**Calculated values of band gap, electron affinity and ionisation energy across films that contain oxygen**

Using SIESTA at the revPBE level, we calculated the band gap, electron affinity and ionisation energy of 9 films that contain oxygen. The results are tabulated below. The geometries used here were obtained from an earlier relaxation with PBE.

| crystal | crystal structure | film | band gap (eV) | electron affinity (eV) | ionisation energy (eV) |
|---|---|---|---|---|---|
| SrZrTiPbO6(100) | I-4 | 5.7 Å | 3.272 | 1.31 | 4.59 |
| Al2O3(0001) | R-3c | 6.6 Å | 5.034 | 1.83 | 6.87 |
| ZrHfO4(100) | I-4m2 | 4.0 Å | 4.460 | 2.61 | 7.07 |
| TaBiO4(110) | I4_1/amd | 8.0 Å | 2.973 | 4.17 | 7.14 |
| Ta2O5(010) | Cmmm | 19.7 Å | 0.867 | 4.34 | 5.21 |
| TaVO5(100) | Pmn2_1 | 3.8 Å | 2.188 | 4.38 | 6.56 |
| ZnSiO3(100) | C2/m | 19.9 Å | 1.588 | 4.55 | 6.14 |
| Li2WGeO6(11-20) | R-3 | 7.6 Å | 1.923 | 5.16 | 7.08 |
| TiSiO4(110) | I4_1md | 8.8 Å | 2.261 | 5.20 | 7.46 |

In terms of electron affinity, the extremes are TiSiO4(110) (5.20 eV) and SrZrTiPbO6(100) (1.31 eV). Crystals with a larger electron affinity generally have a smaller band gap, although the trend is not without exceptions. The tendency does not hold for TiSiO4(110) and Ta2O5(010). The electron affinity is 5.20 eV for TiSiO4(110) and 4.34 eV for Ta2O5(010), while the band gap is 2.261 eV and 0.867 eV respectively, so the band gap of TiSiO4(110) is larger.